## Point defects in crystals that contain oxygen, calculated gap between filled and empty levels and maximum atomic spin moment

This entry records gap between filled and empty levels and maximum atomic spin moment for 10 point defects in crystals that contain oxygen. None of the values are measured: each comes from an SCAN calculation in VASP 6.6.1. The geometries used here come from an earlier relaxation with PBE.

```
crystal       crystal structure                                      defect  gap between filled and empty levels (eV)  max. spin moment of an atom (μB)
GeSnO4                   P2_1/c                                      25% In                                     0.000                             0.152
ZrO2                   P4_2/nmc                  Nb-doped, cell of 24 atoms                                     0.330                             0.849
LuBi2ClO4                P4/mmm                                      25% Ti                                     0.736                             0.764
BaSr2Ti2SnO9               P3m1  Ti vacancy (site 2 of 2), cell of 29 atoms                                     0.000                             0.608
Si2GeO6                      C2                                      25% Al                                     0.000                             0.235
SnSiO4                   C222_1                Si vacancy, cell of 23 atoms                                     1.605                             0.935
LiIO3                      P6_3          Li-on-I antisite, cell of 30 atoms                                     0.000                             0.210
Mg4NbAlO8                   I-4                Mg vacancy, cell of 27 atoms                                     0.901                             0.678
GeSn3O8                    Immm     far pair of P dopants, cell of 24 atoms                                     0.000                             0.406
Zr3HfO8                    Pmm2                   P-doped, cell of 24 atoms                                     0.244                             0.309
```

The 3 crystals that contain germanium have a mean gap between filled and empty levels of 0.000 eV, against 0.545 eV for the others. By and large, the maximum atomic spin moment rises with the gap between filled and empty levels. Crystals whose gap between filled and empty levels is larger tend to have a maximum atomic spin moment that is larger. The Mg vacancy in Mg4NbAlO8 goes against this: its gap between filled and empty levels is larger than that of Nb-doped ZrO2 (0.901 eV against 0.330 eV), yet its maximum atomic spin moment is smaller (0.678 μB against 0.849 μB).